# Point defects in crystals that contain oxygen and their calculated maximum gap near the Fermi level and maximum atomic spin moment

The table below lists the maximum gap near the Fermi level and maximum atomic spin moment of 9 point defects in crystals that contain oxygen, all calculated with LDA in Quantum ESPRESSO. These calculations start from structures relaxed with PBE, not with the method used for the properties themselves.

| crystal | crystal structure | defect | max. gap near the Fermi level (eV) | max. spin moment of an atom (μB) |
|---|---|---|---|---|
| WTeO6 | R-3 | W vacancy, +1% biaxial strain in the (0001) plane, cell of 31 atoms | 0.299 | 0.758 |
| CaGe2O5 | P-1 | Ge vacancy (site 3 of 3), cell of 31 atoms | 2.301 | 0.732 |
| ZrHfO4 | P-4m2 | Hf vacancy, cell of 23 atoms | 3.146 | 0.596 |
| HfO2 | P4_2/nmc | Hf vacancy, cell of 23 atoms | 3.567 | 0.582 |
| Sr2CaO3 | P-3m1 | Ca vacancy, −2.4% biaxial strain in the (0001) plane, cell of 23 atoms | 3.369 | 0.255 |
| Y2TaNbO8 | C2 | Nb interstitial, cell of 25 atoms | 2.220 | 0.200 |
| LiHO | – | Li vacancy, sheet, cell of 23 atoms | 3.725 | 0.178 |
| Ba2SnPbO6 | C2/m | Ba vacancy, cell of 29 atoms | 1.024 | 0.149 |
| Cs2HgO2 | I4/mmm | Cs vacancy, −2% biaxial strain in the (001) plane, cell of 24 atoms | 2.090 | 0.098 |

For these crystals, the maximum gap near the Fermi level and the maximum atomic spin moment appear to be unrelated.